**Results for crystals of space group R3: Young's modulus, bulk modulus and volume per atom**

For 13 crystals of space group R3, the table gives the Young's modulus, bulk modulus and volume per atom as we calculate them with CHGNet 0.3.0, using the chgnet package.

```
crystal     Young's modulus (GPa)  bulk modulus (GPa)  volume per atom (Å³)
Ti3WPb3O12                  19.90               36.48                 18.38
FeRuBi2O6                   59.97               72.97                 13.07
La2TiBiO6                   43.32               77.68                 15.97
Fe2RuBiO6                   79.14               96.83                 12.17
Fe3TeO6                     72.11              110.33                 11.77
Mg2TaMoO6                  132.90              121.97                 11.58
Sc2TiBiO6                   94.53              124.96                 12.70
AlFe2BiO6                  118.68              133.56                 11.45
Ti2FeNiO6                  119.78              134.60                 10.61
Cr3NiO6                    144.35              137.32                 10.10
TiRu2PbO6                   65.52              141.67                 12.09
MgTi2NiO6                  152.86              143.54                 10.44
VIr3O6                     109.43              183.43                 10.93
```

The Young's modulus is highest for MgTi2NiO6, at 152.86 GPa, and lowest for Ti3WPb3O12, at 19.90 GPa. Sorting the rows by Young's modulus shows that the volume per atom mostly drops along the way, so a higher Young's modulus tends to mean a smaller volume per atom.

The tendency does not hold for Mg2TaMoO6 and VIr3O6. Although Mg2TaMoO6 has the higher Young's modulus of the two, 132.90 GPa against 109.43 GPa, its volume per atom of 11.58 Å³ is larger than the 10.93 Å³ of VIr3O6. Likewise, Sc2TiBiO6 shows the higher Young's modulus (94.53 GPa, compared with 72.11 GPa for Fe3TeO6), while its volume per atom is larger: 12.70 Å³ against 11.77 Å³ for Fe3TeO6.